Computed volume per atom, elastic constant C11 and minimum optical phonon frequency, crystals of space group R3

The table below lists the volume per atom, elastic constant C11 and minimum optical phonon frequency of 9 crystals of space group R3, which we calculate with MACE-MPA-0 in MACE. The mean atomic mass is not a calculated result. It follows from the formula.

```
crystal,volume per atom (Å³),mean atomic mass (u),C11 (GPa),min. optical phonon at Γ (cm⁻¹)
TiAg2WS6,19.739,63.98,65.07,39.37
Sc2AlInSe6,24.023,70.55,94.35,52.83
ScCuSn2O6,12.491,44.19,251.74,84.76
TiCu2SnO6,11.162,38.97,221.29,89.39
Y2GaTlO6,13.571,54.79,230.98,91.79
Al3GaS6,17.904,34.30,159.62,98.97
NaLiIr2O6,10.662,51.04,254.14,119.18
Y2GaInO6,13.197,45.83,252.34,131.34
FeNi2TeO6,11.133,39.68,284.96,146.37
```

For elastic constant C11, the values run between 65.07 GPa for TiAg2WS6 and 284.96 GPa for FeNi2TeO6. Crystals with a higher elastic constant C11 mostly have a smaller volume per atom. The tendency does not hold for Y2GaInO6 and TiCu2SnO6. With 252.34 GPa against 221.29 GPa, Y2GaInO6 has the higher elastic constant C11, yet its volume per atom (13.197 Å³) is larger than that of TiCu2SnO6 (11.162 Å³).